Tabulated are calculated density of states near the Fermi level, distance to the site's neighbours and change in volume per atom (r2SCAN+D3(BJ), VASP) for 7 point defects in crystals that contain tin.

| crystal | crystal structure | defect | DOS within 0.4 eV of the Fermi level (states/eV per atom) | mean distance to neighbours (Å) | change in volume (%) |
|---|---|---|---|---|---|
| Ti2SnS6 | P-31m | Bi-doped, cell of 27 atoms | 0.178 | 2.6576 | 3.8 |
| Pt2SnSe6 | P-3m1 | 16.7% Sb | 0.234 | 3.0188 | 3.7 |
| TiSn2Se3S3 | P3m1 | 25% Bi | 0.185 | 2.7559 | 1.4 |
| GeSn2Se6 | P-3m1 | Sb-doped, cell of 36 atoms | 0.129 | 2.7292 | 0.3 |
| VSnSe2S2 | P-3m1 | Al-doped, cell of 24 atoms | 0.431 | 2.4223 | −5.2 |
| SnO | P4/nmm | 25% Sb | 0.187 | 2.1669 | −6.0 |
| Sn4TeS7 | P3m1 | 25% Al | 0.282 | 2.4303 | −6.3 |

- Where the distance to the site's neighbours is larger, the change in volume per atom is usually larger too.
- TiSn2Se3S3 with 25% Bi and Bi-doped Ti2SnS6 run against this trend. The distance to the site's neighbours of TiSn2Se3S3 with 25% Bi is larger (2.7559 Å against 2.6576 Å), but its change in volume per atom is smaller (1.4 % against 3.8 %).
- Extremes of distance to the site's neighbours: Pt2SnSe6 with 16.7% Sb at 3.0188 Å and SnO with 25% Sb at 2.1669 Å.